## Density, Young's modulus and Debye temperature of crystals that contain aluminium

12 crystals that contain aluminium were calculated with PET-OMAD-S in UPET 0.3.1. The table gives their density, Young's modulus and Debye temperature.

```
crystal           structure  density (g/cm³)  Young's modulus (GPa)  elastic Debye temperature (K)
AlB3P4                P-43m              2.8                  215.3                          773.6
AlMoB                  Cmcm              6.5                  343.3                          683.1
AlCo              CsCl type              6.3                  283.0                          625.3
HfNbAlN3              P-3m1              9.3                  371.9                          608.7
NbAl5                  R-3c              4.0                  192.6                          591.6
Al6AsP2N3              P31m              3.1                  121.4                          518.8
Al3Ga2BAs6             P3m1              4.4                   98.7                          353.6
Al3Ga2InAs3P3            P1              4.0                   92.7                          352.4
Y3Mg2Al               P-3m1              3.8                   64.0                          292.1
Al2In4SbAs5              Cm              5.1                   68.0                          250.2
AlGaAu         half-Heusler              8.9                   55.1                          190.1
Li2AlGaTe4              I-4              4.4                   28.7                          169.5
```

Where the Young's modulus is higher, the Debye temperature is usually higher too. HfNbAlN3 and AlB3P4 go against this: HfNbAlN3 has the higher Young's modulus (371.9 GPa against 215.3 GPa), yet its Debye temperature is lower, 608.7 K against 773.6 K. Of all entries, AlB3P4 reaches the highest Debye temperature (773.6 K), while Li2AlGaTe4 has the lowest (169.5 K).